### Mean nearest-neighbour distance, band gap and surface energy for a set of films that contain silver

This table holds the mean nearest-neighbour distance, band gap and surface energy of 11 films that contain silver. All values were computed in the unnamed code at the r2SCAN level.

| crystal | crystal structure | film | mean nearest-neighbour distance (Å) | band gap (eV) | surface energy (J/m²) |
|---|---|---|---|---|---|
| CdAg2SiS4(100) | I-42m | 13.8 Å | 2.26 | 1.08 | 0.7 |
| BaTiAg2S4(010) | I222 | 10.5 Å | 2.43 | 1.05 | 0.3 |
| AgSbS(100) | Pnma | 12.3 Å | 2.46 | 0.50 | 0.3 |
| Ni3Ag2Sn2(010) | Cm | 6.0 Å | 2.51 | 0.00 | 1.1 |
| In2CuAgTe2Se2(100) | C2 | 15.2 Å | 2.55 | 0.93 | 0.6 |
| InCdAgSe3(010) | Cm | 8.5 Å | 2.57 | 1.48 | 0.3 |
| ZnCuAgPt(110) | Pmm2 | 11.2 Å | 2.60 | 0.00 | 1.2 |
| Na3Ag2Cl5(010) | Immm | 5.5 Å | 2.74 | 2.95 | 0.2 |
| Sc5NiAg4(110) | P4/mmm | 9.3 Å | 2.76 | 0.00 | 1.2 |
| Ag6Au7(10-11) | R-3m | 13.9 Å | 2.76 | 0.00 | 0.8 |
| Ag8Au(100) | I4/mmm | 8.6 Å | 2.83 | 0.00 | 1.1 |

As a tendency, the crystals with the larger band gaps are those with the lower surface energies, with some exceptions. Compare CdAg2SiS4(100) and AgSbS(100): the band gap is 1.08 eV for CdAg2SiS4(100) and 0.50 eV for AgSbS(100), while the surface energy is 0.7 J/m² and 0.3 J/m². So here the larger band gap goes with the higher surface energy.